### Table of mean nearest-neighbour distance and formation energy for crystals of space group Cm

For 8 crystals of space group Cm we computed the mean nearest-neighbour distance and formation energy with PBE+D3(BJ) in VASP, and the results are collected in the table.

| crystal | mean nearest-neighbour distance (Å) | formation energy (eV/atom) |
|---|---|---|
| Sb6Te8Se | 2.99 | -0.1364 |
| Re4Se3S5 | 2.42 | -0.3680 |
| In4Te3S3 | 2.62 | -0.4058 |
| Sn5Se3S7 | 2.61 | -0.4757 |
| NbPtSnS6 | 2.43 | -0.6263 |
| Nb2W2TeSe7 | 2.56 | -0.6371 |
| TiWSeS3 | 2.42 | -0.9694 |
| Hf2TeSe3 | 2.69 | -1.1993 |

In the formation energy column the two ends are Sb6Te8Se and Hf2TeSe3: Sb6Te8Se has the highest formation energy with -0.1364 eV/atom, and Hf2TeSe3 the lowest formation energy with -1.1993 eV/atom. We looked for a trend between the mean nearest-neighbour distance and the formation energy here and found none worth stating.